The table below lists the ionisation energy, mean nearest-neighbour distance, band gap and electron affinity of 14 films with (11-20) faces, all calculated with r2SCAN in the unnamed code.

<table>
<tr><th>crystal</th><th>crystal structure</th><th>film</th><th>ionisation energy (eV)</th><th>mean nearest-neighbour distance (Å)</th><th>band gap (eV)</th><th>electron affinity (eV)</th></tr>
<tr><td>LaYO3(11-20)</td><td>P-3m1</td><td>7.5 Å</td><td>4.30</td><td>2.24</td><td>3.276</td><td>1.026</td></tr>
<tr><td>CuScO2(11-20)</td><td>R-3m</td><td>9.6 Å</td><td>4.28</td><td>1.87</td><td>2.586</td><td>1.690</td></tr>
<tr><td>K4ZnP2(11-20)</td><td>R-3m</td><td>13.9 Å</td><td>2.81</td><td>2.78</td><td>0.804</td><td>2.005</td></tr>
<tr><td>MgO(11-20)</td><td>wurtzite</td><td>6.6 Å</td><td>5.87</td><td>1.92</td><td>3.711</td><td>2.158</td></tr>
<tr><td>CsCd4P3(11-20)</td><td>R-3m</td><td>8.7 Å</td><td>4.15</td><td>2.69</td><td>0.871</td><td>3.280</td></tr>
<tr><td>MgCdTe2(11-20)</td><td>P3m1</td><td>9.1 Å</td><td>5.93</td><td>2.76</td><td>2.546</td><td>3.381</td></tr>
<tr><td>Al3InBAs5(11-20)</td><td>R3m</td><td>3.9 Å</td><td>5.53</td><td>2.29</td><td>1.808</td><td>3.725</td></tr>
<tr><td>Ga4BSb2As3(11-20)</td><td>R3m</td><td>4.0 Å</td><td>5.30</td><td>2.34</td><td>1.537</td><td>3.764</td></tr>
<tr><td>GaSb(11-20)</td><td>wurtzite</td><td>10.7 Å</td><td>4.91</td><td>2.63</td><td>1.106</td><td>3.800</td></tr>
<tr><td>MgTe(11-20)</td><td>NiAs type</td><td>12.5 Å</td><td>5.95</td><td>2.87</td><td>2.133</td><td>3.821</td></tr>
<tr><td>Ga2BSbAs2(11-20)</td><td>P3m1</td><td>9.7 Å</td><td>5.00</td><td>2.27</td><td>0.844</td><td>4.154</td></tr>
<tr><td>Al4SbAsP2(11-20)</td><td>R3m</td><td>6.1 Å</td><td>5.34</td><td>2.39</td><td>0.356</td><td>4.981</td></tr>
<tr><td>GaAgBrN(11-20)</td><td>R3m</td><td>10.0 Å</td><td>6.38</td><td>2.10</td><td>0.833</td><td>5.545</td></tr>
<tr><td>BP(11-20)</td><td>wurtzite</td><td>4.7 Å</td><td>5.94</td><td>1.90</td><td>0.382</td><td>5.553</td></tr>
</table>

Of all the crystals listed, BP(11-20) has the largest electron affinity (5.553 eV) and LaYO3(11-20) the smallest (1.026 eV). The electron affinity tends to run against the band gap, being smaller for most crystals whose band gap is larger.

MgTe(11-20) and K4ZnP2(11-20) run against this tendency. Although the band gap of MgTe(11-20) is larger, 2.133 eV as against 0.804 eV, its electron affinity (3.821 eV) is larger than that of K4ZnP2(11-20) (2.005 eV). Taken as a group, the 3 crystals that contain oxygen average 1.625 eV in electron affinity, against 4.001 eV for all other entries.